# Calculated Poisson's ratio and minimum direct gap for crystals of three elements

For 9 crystals of three elements, the Poisson's ratio and minimum direct gap were computed at the PBE level with the unnamed plane-wave code. The values are given in the table.

```
crystal      structure  Poisson's ratio  minimum direct gap (eV)
LiZnP     half-Heusler            0.184                      1.5
TaNb2N3             Cm            0.202                      0.7
Hf3TiS8           Pmm2            0.230                      1.1
KBiO2             R-3m            0.268                      1.7
Ca2PbO4           Pbam            0.286                      1.7
MgGa2O4            R3m            0.292                      2.4
Y2Si2O7         P2_1/c            0.295                      5.0
LiReO4           Fd-3m            0.361                      4.2
Hf3Si3N8           P-6            0.374                      2.3
```

In general, a higher Poisson's ratio went together with a larger minimum direct gap, although not in every case. The comparison of Hf3Si3N8 with Y2Si2O7 ran counter to this: a Poisson's ratio of 0.374 against 0.295 came with a minimum direct gap of 2.3 eV against 5.0 eV, so the minimum direct gap of Hf3Si3N8 was smaller. Despite a similar Poisson's ratio, 0.292 for MgGa2O4 and 0.295 for Y2Si2O7, their minimum direct gap differed markedly, at 2.4 eV and 5.0 eV.